## A table of crystals of space group R3 with their lattice parameter c, band gap and volume per atom

The table lists 7 crystals of space group R3 with their lattice parameter c, band gap and volume per atom. All values were calculated with r2SCAN+SOC in the unnamed code.

\begin{tabular}{lrrr}
\hline
crystal & c (Å) & band gap (eV) & volume per atom (Å³) \\
\hline
Li7TaO6 & 14.5712 & 4.97 & 9.140 \\
Li7NbO6 & 14.5755 & 4.26 & 9.145 \\
Li7SbO6 & 14.5134 & 4.57 & 9.169 \\
Li7BiO6 & 15.0482 & 2.75 & 9.766 \\
LiTi2BiO6 & 13.6937 & 2.96 & 11.476 \\
Ga7Sb3P4 & 9.9289 & 1.18 & 23.536 \\
Ga7Sb3As4 & 10.1537 & 0.46 & 25.191 \\
\hline
\end{tabular}

Li7TaO6 has the largest band gap in the table, at 4.97 eV. Ga7Sb3As4 has the smallest band gap, at 0.46 eV. Here band gap and volume per atom mostly move in opposite directions. A larger band gap usually comes with a smaller volume per atom. Compare Li7SbO6 and Li7NbO6. Li7SbO6 has the larger band gap, 4.57 eV against 4.26 eV. But its volume per atom, 9.169 Å³, is larger than the 9.145 Å³ of Li7NbO6. 3 crystals in the table contain antimony. Their mean band gap is 2.07 eV. The rest average 3.73 eV.